# Maximum zone-centre phonon frequency without LO shift, longitudinal speed of sound and Poisson's ratio in a set of crystals of three elements

Using VASP at the SCAN level, I obtained the maximum zone-centre phonon frequency without LO shift, longitudinal speed of sound and Poisson's ratio for 15 crystals of three elements, as tabulated below.

```
crystal	structure	max. phonon at Γ, no LO shift (cm⁻¹)	longitudinal speed of sound (km/s)	Poisson's ratio
Al3SbAs2	P3m1	382	5.55	0.25
Al4Sb3As	I-42m	356	5.10	0.26
SrZrO3	cubic perovskite	585	7.52	0.26
MgTiO3	cubic perovskite	653	9.67	0.29
Al4SbAs3	P-43m	396	5.70	0.26
YAlO3	R32	721	7.92	0.31
Al2SbAs	P-4m2	369	5.35	0.26
Pb2SeS	P4/mmm	88	3.55	0.27
GaB3P4	P-43m	722	9.11	0.14
YRuBi	half-Heusler	151	4.03	0.33
TiSiO4	Cmmm	878	10.49	0.26
Al4As3P	P-43m	400	6.40	0.26
Ba3SeS2	P-6m2	234	4.02	0.28
BaTiS3	R3m	327	5.29	0.29
NaLi2As	Heusler	335	4.96	0.18
```

I find the highest maximum zone-centre phonon frequency without LO shift for TiSiO4 and the lowest for Pb2SeS, at 878 cm⁻¹ and 88 cm⁻¹ respectively. A higher longitudinal speed of sound mostly goes along with a higher maximum zone-centre phonon frequency without LO shift in this set.

An exception: MgTiO3 has a higher longitudinal speed of sound than YAlO3 (9.67 km/s against 7.92 km/s), yet its maximum zone-centre phonon frequency without LO shift of 653 cm⁻¹ is lower than the 721 cm⁻¹ of YAlO3. Among the crystals, 4 contain oxygen. Their mean maximum zone-centre phonon frequency without LO shift is 709 cm⁻¹, compared with 342 cm⁻¹ for the others.